## Point defects in crystals that contain aluminium compared by distance to the site's neighbours and substitution energy

Calculations with PBE in GPAW provided the distance to the site's neighbours and substitution energy of 11 point defects in crystals that contain aluminium, which are summarized in the table below.

| crystal | crystal structure | defect | mean distance to neighbours (Å) | substitution energy (eV) |
|---|---|---|---|---|
| AlIn | R-3m | Ga-doped, cell of 32 atoms | 3.064 | -0.2 |
| Ti2AlC | P6_3/mmc | Ga-doped, cell of 32 atoms | 2.974 | -0.2 |
| Nb2AlC | P6_3/mmc | Ga-doped, cell of 32 atoms | 2.990 | 0.0 |
| Al | fcc | Ga-doped, cell of 27 atoms | 2.874 | 0.1 |
| CaAl2Ge2 | P-3m1 | Zn-doped, cell of 30 atoms | 2.602 | 0.2 |
| AlInAsP | P3m1 | S-doped, cell of 36 atoms | 2.587 | 0.4 |
| Al2AsP | P3m1 | Se-doped, +1.2% biaxial strain in the (0001) plane, cell of 36 atoms | 2.573 | 0.8 |
| Ga3AlAs4 | Amm2 | Bi-doped, cell of 32 atoms | 2.680 | 1.1 |
| GaAlAs2 | R3m | Be-doped, cell of 32 atoms | 2.318 | 1.2 |
| AlGaInAs3 | Cm | Hg-doped, cell of 24 atoms | 2.645 | 1.6 |
| LaAl2Ru2B | P4/mmm | Cu-doped, cell of 24 atoms | 2.097 | 1.7 |

Among these crystals, Ga-doped AlIn has the largest distance to the site's neighbours (3.064 Å), while Cu-doped LaAl2Ru2B has the smallest (2.097 Å). The distance to the site's neighbours and the substitution energy tend to move in opposite directions: a larger distance to the site's neighbours usually comes with a lower substitution energy.

Against this trend, Hg-doped AlGaInAs3 has a larger distance to the site's neighbours than Se-doped Al2AsP (2.645 Å versus 2.573 Å), and still the substitution energy of Hg-doped AlGaInAs3 is higher: 1.6 eV against 0.8 eV. The same kind of deviation is seen between Bi-doped Ga3AlAs4 and Zn-doped CaAl2Ge2. The distance to the site's neighbours of Bi-doped Ga3AlAs4 is larger than that of Zn-doped CaAl2Ge2 (2.680 Å and 2.602 Å), and yet the substitution energy of Bi-doped Ga3AlAs4 is higher, at 1.1 eV against 0.2 eV.